Calculated volume per atom and density of states near the Fermi level of crystals that contain tantalum

The values in the table below are the volume per atom and density of states near the Fermi level of 8 crystals that contain tantalum, calculated with r2SCAN using VASP 6.6.1. The mean atomic mass is listed only for reference, since it follows from the formula rather than from the calculations.

| crystal | structure | volume per atom (Å³) | DOS within 0.2 eV of the Fermi level (states/eV per atom) | mean atomic mass (u) |
|---|---|---|---|---|
| TaCr3Si4 | R3 | 12.93 | 0.8 | 56.2 |
| HfTaGeO6 | Imm2 | 10.23 | 0.1 | 58.7 |
| TaMo3N4 | P2/m | 10.21 | 0.5 | 65.6 |
| TiTaSi2Ge2 | F222 | 15.08 | 0.3 | 71.7 |
| TaRuPb2O6 | P4/mmm | 12.97 | 0.2 | 79.2 |
| TaWMoN3 | Amm2 | 10.41 | 0.4 | 83.8 |
| TiTaMo2 | Heusler | 16.25 | 1.2 | 105.2 |
| Ta4Cu3 | P6/mmm | 15.19 | 0.7 | 130.6 |

The volume per atom ranges from 10.21 Å³ for TaMo3N4 up to 16.25 Å³ for TiTaMo2. The volume per atom and the mean atomic mass broadly go together here, so that a larger volume per atom usually comes with a higher mean atomic mass.

An example that does not follow the pattern is TaCr3Si4, whose volume per atom of 12.93 Å³ exceeds the 10.21 Å³ of TaMo3N4, while the mean atomic mass of TaCr3Si4 (56.2 u) is lower than that of TaMo3N4 (65.6 u). A further case is TiTaSi2Ge2 set against TaWMoN3. Even though the volume per atom of TiTaSi2Ge2 (15.08 Å³) is larger than that of TaWMoN3 (10.41 Å³), its mean atomic mass is lower, at 71.7 u compared with 83.8 u for TaWMoN3. With a volume per atom of 15.08 Å³, TiTaSi2Ge2 is almost level with Ta4Cu3 at 15.19 Å³, but the mean atomic mass is 71.7 u for TiTaSi2Ge2 and 130.6 u for Ta4Cu3.